The maximum gap near the Fermi level and change in volume per atom given here for 20 cadmium-doped crystals that contain oxygen are computed values. They come from PBEsol calculations carried out with the unnamed code.

```
crystal	crystal structure	defect	max. gap near the Fermi level (eV)	change in volume (%)
InCuO2	C2/m	Cd-doped, +0.75% biaxial strain in the (11-20) plane, cell of 36 atoms	0.234	0.998
Cu2O	Pn-3m	Cd-doped, cell of 24 atoms	0.339	3.216
Ag3SO4F	P-43m	Cd-doped, cell of 36 atoms	0.391	0.815
Zn3GaInO6	R3m	Cd-doped, cell of 44 atoms	1.022	0.222
KNaLi6Pb2O8	P1	Cd-doped, cell of 36 atoms	1.170	3.786
ScInCu2O4	P-3m1	Cd-doped, −1% biaxial strain in the (0001) plane, cell of 32 atoms	1.212	0.252
YCuO2	R-3m	Cd-doped, cell of 28 atoms	1.409	0.900
ZnAlInO4	Imma	Cd-doped, cell of 28 atoms	1.666	0.143
Mg3Zn2O5	I4/mmm	Cd-doped, cell of 50 atoms	1.999	1.656
AlGa2InO6	R3	Cd-doped, cell of 40 atoms	2.036	2.610
CaGa2O4	spinel	Cd-doped, cell of 28 atoms	2.485	-0.601
CaSc2O4	Cmcm	Cd-doped, cell of 42 atoms	2.839	-0.083
NbAlO4	C2/m	Cd-doped, cell of 36 atoms	2.967	3.885
ScSbO4	I-4	Cd-doped, cell of 48 atoms	3.133	-2.455
BaAl2O4	P6_322	Cd-doped, cell of 42 atoms	3.402	2.517
ZrO2	P2_1/c	Cd-doped, cell of 24 atoms	3.552	1.965
ScInSi2O7	C2	Cd-doped, cell of 44 atoms	3.576	0.776
Y2O3	P-3m1	Cd-doped, cell of 45 atoms	3.818	0.510
HfO2	P2_1/c	Cd-doped, cell of 24 atoms	3.974	2.089
YAlO3	Pnma	Cd-doped, cell of 40 atoms	5.086	4.039
```

The change in volume per atom of Cd-doped YAlO3 is the largest in this set, at 4.039 %. At the other end, Cd-doped ScSbO4 has a change in volume per atom of -2.455 %. Maximum gap near the Fermi level and change in volume per atom show no clear relation in this table. 4 crystals in the table contain scandium. Their mean change in volume per atom is -0.378 %. The remaining crystals average 1.797 %.